For 6 films that contain tantalum, ionisation energy and band gap were calculated with PBEsol in CP2K, and the table gives the results. The crystal structures were relaxed beforehand with PBE.

```
crystal	crystal structure	film	ionisation energy (eV)	band gap (eV)
TaGaC2(11-20)	R3m	6.9 Å	4.257	0.616
Ta2O5(010)	Cmmm	19.7 Å	5.665	0.888
TaTlS3(010)	Pnma	7.1 Å	5.942	2.022
TaVO5(100)	Pmn2_1	9.4 Å	6.715	1.565
LuTaO4(001)	P2/c	5.2 Å	6.782	3.151
NaTaO3(100)	Cmcm	14.4 Å	7.270	3.741
```

A higher ionisation energy tends to go with a larger band gap, though not without exceptions. An exception is TaVO5(100). Its ionisation energy, 6.715 eV, is higher than that of TaTlS3(010), 5.942 eV, but its band gap, 1.565 eV, is smaller than the 2.022 eV of TaTlS3(010). For TaVO5(100) and LuTaO4(001) the ionisation energies are nearly equal, 6.715 eV and 6.782 eV, while the band gaps differ clearly, 1.565 eV and 3.151 eV. The ionisation energy is highest for NaTaO3(100) and lowest for TaGaC2(11-20).